Maximum zone-centre phonon frequency without LO shift and elastic constant C44 across crystals of space group R3

Calculations with PET-MAD-S 1.6 in UPET supplied the maximum zone-centre phonon frequency without LO shift and elastic constant C44 for the 14 crystals of space group R3 listed here.

| crystal | max. phonon at Γ, no LO shift (cm⁻¹) | C44 (GPa) |
|---|---|---|
| Ru4GeSn3 | 246.22 | 55.30 |
| Ag3SCl | 281.42 | 8.22 |
| Ru4SiSn3 | 348.76 | 56.69 |
| AlGa5As6 | 348.97 | 32.87 |
| LuAlGa2S6 | 367.13 | 25.96 |
| ScAl2GaS6 | 377.26 | 37.76 |
| Ru4SiPb3 | 378.69 | 32.66 |
| Ru4SiGe3 | 387.87 | 57.01 |
| Ru4Si3Ge | 399.64 | 63.64 |
| TaWMoN3 | 503.97 | 123.56 |
| MgCdPb2O6 | 570.98 | 47.97 |
| HfCd2GeO6 | 679.34 | 39.17 |
| Cd2WGeO6 | 753.63 | 31.58 |
| Si3Pb3N8 | 941.45 | 46.71 |

The highest maximum zone-centre phonon frequency without LO shift in the table belongs to Si3Pb3N8 (941.45 cm⁻¹), the lowest to Ru4GeSn3 (246.22 cm⁻¹). The maximum zone-centre phonon frequency without LO shift does not appear to follow the elastic constant C44 in any recognisable way here. Those 3 crystals that contain cadmium average 667.98 cm⁻¹ in maximum zone-centre phonon frequency without LO shift, while the remaining ones average 416.49 cm⁻¹.